### Calculated density of states near the Fermi level and maximum atomic spin moment for point defects in crystals that contain cobalt

For 8 point defects in crystals that contain cobalt, the table reports the density of states near the Fermi level and maximum atomic spin moment, computed at the vdW-DF-cx level in SIESTA. The crystal structures were relaxed beforehand with PBEsol.

| crystal | crystal structure | defect | DOS within 0.4 eV of the Fermi level (states/eV per atom) | max. spin moment of an atom (μB) |
|---|---|---|---|---|
| ZnCoO2 | P-4m2 | O interstitial, cell of 33 atoms | 0.50 | 2.258 |
| HfCoNiSi2 | C2/m | Co-on-Hf antisite, cell of 30 atoms | 0.66 | 0.348 |
| LaCo2P2 | I4/mmm | La vacancy, cell of 24 atoms | 0.80 | 0.286 |
| Co3W | P6_3/mmc | Pd-doped, cell of 24 atoms | 0.85 | 0.261 |
| Fe3CoNi8 | Pmmm | 12.5% Al | 0.93 | 2.833 |
| Fe7Co4Ni3 | P4/mmm | 14.3% Zn | 0.96 | 2.733 |
| VCoSb | half-Heusler | W-doped, cell of 24 atoms | 0.99 | 1.570 |
| NbCo4Mo | F-43m | Sc-doped, cell of 24 atoms | 1.62 | 0.023 |

Within the table, the maximum atomic spin moment is largest for Fe3CoNi8 with 12.5% Al, at 2.833 μB, and smallest for Sc-doped NbCo4Mo, at 0.023 μB. The density of states near the Fermi level does not follow the maximum atomic spin moment in any evident way within this set. Separating the 3 crystals that contain nickel from the others gives mean values of the maximum atomic spin moment of 1.971 μB and 0.880 μB, respectively.